### Computed outward shift of the neighbours and maximum shift of a host atom of some point defects in crystals that contain silicon

For 18 point defects in crystals that contain silicon, the following table gives the outward shift of the neighbours and maximum shift of a host atom. All values were calculated with SevenNet-l3i5, using SevenNet.

| crystal | crystal structure | defect | mean outward shift of neighbours (Å) | max. shift of a host atom (Å) |
|---|---|---|---|---|
| SiGe | Pmc2_1 | Si vacancy (next to 2 Ge and 2 Si), cell of 23 atoms | -0.525 | 2.00 |
| Li2Si | R-3m | Si vacancy, cell of 23 atoms | -0.282 | 0.51 |
| Si5SnC6 | P3m1 | C-on-Si antisite (site 4 of 5), cell of 36 atoms | -0.265 | 0.46 |
| TiSi5C6 | P3m1 | Si vacancy (site 1 of 5), cell of 47 atoms | 0.274 | 0.27 |
| Si5GeN8 | R-3m | Si vacancy (4-fold site), cell of 27 atoms | 0.251 | 0.27 |
| Si4SnC5 | R3m | Sn-on-Si antisite (site 1 of 4), cell of 40 atoms | 0.181 | 0.26 |
| Co3NiSi8 | R-3m | Co-on-Si antisite (site 4 of 4), cell of 36 atoms | -0.045 | 0.25 |
| Si3Ge3N8 | R-3m | N vacancy (next to 1 Ge and 3 Si), cell of 27 atoms | 0.022 | 0.20 |
| SiGe5N8 | Pm | N vacancy (site 4 of 8), cell of 27 atoms | -0.147 | 0.19 |
| NiSi2 | fluorite | Ni-on-Si antisite, cell of 24 atoms | 0.106 | 0.13 |
| NbSi2 | P6_222 | Nb vacancy, cell of 26 atoms | -0.041 | 0.13 |
| LaIrSi3 | I4mm | Si vacancy (4-fold site), cell of 24 atoms | 0.102 | 0.12 |
| TiTaSi4 | F222 | Ti vacancy, cell of 35 atoms | -0.027 | 0.12 |
| CoNi3Si8 | Pm-3m | Ni vacancy, cell of 23 atoms | -0.084 | 0.09 |
| HfTiSi4 | Amm2 | Si-on-Ti antisite, cell of 30 atoms | 0.023 | 0.08 |
| LaRu2Si2 | I4/mmm | La vacancy, cell of 24 atoms | 0.006 | 0.04 |
| Si7Ge | P-4m2 | Ge-on-Si antisite (site 2 of 4), −3% biaxial strain in the (001) plane, cell of 32 atoms | 0.040 | 0.04 |
| Ni2Si | antifluorite | Ni vacancy, cell of 23 atoms | -0.031 | 0.03 |

No crystal in the table exceeds the Si vacancy in TiSi5C6 in outward shift of the neighbours, which reaches 0.274 Å there, and none falls below the Si vacancy in SiGe, at -0.525 Å. The maximum shift of a host atom and the outward shift of the neighbours of these crystals do not appear to be related in any clear way.